For 10 point defects in crystals that contain platinum, the table gives the substitution energy, density of states near the Fermi level and distance to the site's neighbours as PBE calculations in VASP yield them.

```
crystal   crystal structure                      defect  substitution energy (eV)  DOS within 0.4 eV of the Fermi level (states/eV per atom)  mean distance to neighbours (Å)
PtIrSi2              Pmn2_1  Bi-doped, cell of 32 atoms                     2.944                                                        0.2                            2.784
Pt2MoSi3             Pmc2_1  Au-doped, cell of 24 atoms                     1.608                                                        0.2                            2.544
InPt5As              P4/mmm  Sn-doped, cell of 28 atoms                     0.348                                                        0.3                            2.876
PdPt3Si4                 Pm  Au-doped, cell of 32 atoms                     1.612                                                        0.3                            2.744
Pt4SiGe                C2/m  Ga-doped, cell of 24 atoms                     0.633                                                        0.3                            2.559
BaPtP                 P2_13   S-doped, cell of 24 atoms                     0.070                                                        0.4                            2.534
GaInPt         half-Heusler  Pb-doped, cell of 24 atoms                     0.741                                                        0.4                            2.834
LiPt7                 Fm-3m  Ni-doped, cell of 32 atoms                     0.174                                                        1.0                            2.737
Fe6NiPt               Fm-3m  Cu-doped, cell of 32 atoms                     0.226                                                        1.1                            2.610
Pt                      fcc  Cd-doped, cell of 27 atoms                    -0.686                                                        1.4                            2.819
```

- Sn-doped InPt5As has the largest distance to the site's neighbours in the table, 2.876 Å, and S-doped BaPtP the smallest, 2.534 Å.
- The substitution energy varies from crystal to crystal without any evident link to the distance to the site's neighbours.
- For Au-doped Pt2MoSi3 the distance to the site's neighbours is 2.544 Å and for S-doped BaPtP it is 2.534 Å, almost the same, but the substitution energy reaches 1.608 eV and 0.070 eV respectively.

All defects here are neutral. Their energies assume that atoms are exchanged with the pure elements.